# Defect formation energy and gap between filled and empty levels for a set of xenon interstitials

The table lists defect formation energy and gap between filled and empty levels for 9 xenon interstitials, calculated with r2SCAN in VASP 6.6.1.

```
crystal     crystal structure                             defect  defect formation energy (eV)  gap between filled and empty levels (eV)
HfWO5                    C2/m  Xe interstitial, cell of 29 atoms                           3.4                                      1.87
CdO                  wurtzite  Xe interstitial, cell of 37 atoms                           4.3                                      0.02
Zn2Cd2SeS3               P3m1  Xe interstitial, cell of 33 atoms                           5.5                                      0.54
ScAl2GaSe6                 R3  Xe interstitial, cell of 41 atoms                           5.5                                      0.72
NaYbS2                   R-3m  Xe interstitial, cell of 29 atoms                           6.0                                      2.42
LaBi2IO4               P4/mmm  Xe interstitial, cell of 33 atoms                           6.5                                      0.25
Si13Sn                     R3  Xe interstitial, cell of 43 atoms                           7.9                                      0.00
HfTi3O8                  C222  Xe interstitial, cell of 37 atoms                           8.4                                      2.76
Si7Ge                    P3m1  Xe interstitial, cell of 33 atoms                           8.4                                      0.05
```

No clear relation between gap between filled and empty levels and defect formation energy is seen in this table. Defect energies are for neutral defects, with atoms exchanged against the pure elements.